We calculated the volume per atom, density of states near the Fermi level and Fermi velocity for 12 crystals of space group I4/mmm and collected the results in the table below. The method was r2SCAN+D3(BJ), and the program was VASP. The mean atomic mass depended only on the formula, so it was not part of the calculated results.

| crystal | mean atomic mass (u) | volume per atom (Å³) | DOS within 0.2 eV of the Fermi level (states/eV per atom) | mean Fermi velocity (×10⁵ m/s) |
|---|---|---|---|---|
| CuF | 41 | 11.4 | 0.5 | 2.0 |
| Si2Sn | 58 | 19.0 | 0.4 | 13.0 |
| AgF | 63 | 15.1 | 0.2 | 2.0 |
| Br | 80 | 28.5 | 0.4 | 13.0 |
| WP2 | 82 | 13.4 | 0.5 | 7.4 |
| WGe2 | 110 | 14.9 | 0.2 | 4.7 |
| WAs2 | 111 | 18.1 | 0.7 | 5.3 |
| AuCl | 116 | 21.2 | 0.3 | 6.0 |
| I | 127 | 38.5 | 0.5 | 12.9 |
| LaI2 | 131 | 36.3 | 0.4 | 4.6 |
| BiI2 | 154 | 34.8 | 0.6 | 5.3 |
| PdBi2 | 175 | 24.5 | 0.4 | 8.7 |

- Looking down the volume per atom column, we found the largest value for I (38.5 Å³) and the smallest for CuF (11.4 Å³).
- The mean atomic mass and the volume per atom tended to move together. Crystals whose mean atomic mass was higher mostly had a volume per atom that was larger.
- The trend did not hold for every pair. WP2 had the higher mean atomic mass (82 u against 58 u), yet its volume per atom (13.4 Å³) was smaller than that of Si2Sn (19.0 Å³).
- The mean volume per atom was 36.5 Å³ for the 3 crystals that contain iodine and 18.5 Å³ for all the others.